**Calculated ionisation energy and minimum direct gap of films with (100) faces**

Listed below are 10 films with (100) faces with their ionisation energy and minimum direct gap. All values were computed with HSE06@PBE using GPAW 26.7.0. Crystal structures were relaxed beforehand with PBE.

| crystal | crystal structure | film | ionisation energy (eV) | minimum direct gap (eV) |
|---|---|---|---|---|
| CO2(100) | P4_12_12 | 6.1 Å | 10.78 | 7.28 |
| Mg2ClF3(100) | – | 9 Å, Cl at the surface | 8.22 | 4.69 |
| AlBiO3(100) | C2/m | 11.8 Å | 6.90 | 3.78 |
| GaAlN2(100) | Pca2_1 | 8.2 Å | 6.50 | 3.34 |
| AlGaS3(100) | C2/m | 22.7 Å | 6.75 | 2.44 |
| Mg4ZnS5(100) | C2/m | 10.6 Å | 5.66 | 2.27 |
| AlIn2As3(100) | I-4m2 | 4.3 Å | 5.56 | 2.19 |
| GaTlTeSe(100) | P4/mbm | 8.5 Å | 5.82 | 1.58 |
| SiGe(100) | Pmma | 15.8 Å, H-capped | 4.79 | 1.54 |
| Al3AsP2(100) | I-4m2 | 5.9 Å | 5.92 | 1.21 |

Crystals with a larger minimum direct gap tend to have a higher ionisation energy. An exception is AlIn2As3(100): its minimum direct gap is larger than that of Al3AsP2(100) (2.19 eV against 1.21 eV), yet its ionisation energy is lower (5.56 eV against 5.92 eV). Extremes of minimum direct gap: maximum 7.28 eV (CO2(100)), minimum 1.21 eV (Al3AsP2(100)).